## Calculated density of states near the Fermi level, work function and surface energy of films with (11-20) faces

The following table gives the density of states near the Fermi level, work function and surface energy of 10 films with (11-20) faces, as calculated with PBE in GPAW.

| crystal | crystal structure | film | DOS within 0.2 eV of the Fermi level (states/eV per atom) | work function (eV) | surface energy (J/m²) |
|---|---|---|---|---|---|
| PdPtSbI(11-20) | P3m1 | 8.5 Å | 0.438 | 4.60 | 0.3 |
| PtSb(11-20) | NiAs type | 4.2 Å | 0.363 | 3.96 | 0.5 |
| ZnInNiSb(11-20) | P3m1 | 4.2 Å | 0.876 | 4.33 | 0.7 |
| InNiCu(11-20) | P3m1 | 4.3 Å | 0.798 | 4.40 | 1.0 |
| CoAg(11-20) | R-3m | 5.4 Å | 1.204 | 4.25 | 1.1 |
| ZrTiGe2(11-20) | R-3m | 5.7 Å | 0.788 | 4.25 | 1.7 |
| TiTaSi2(11-20) | R-3m | 5.4 Å | 0.924 | 4.44 | 1.9 |
| Ti(11-20) | hcp | 4.4 Å | 1.871 | 3.36 | 1.9 |
| MoP(11-20) | WC type | 4.9 Å | 0.396 | 4.75 | 2.2 |
| HfMoC(11-20) | P3m1 | 6.3 Å | 0.726 | 3.35 | 2.7 |

Of the crystals in the table, Ti(11-20) had the highest density of states near the Fermi level, at 1.871 states/eV per atom, and PtSb(11-20) the lowest, at 0.363 states/eV per atom. Within this set of crystals, the density of states near the Fermi level and the work function showed no clear connection.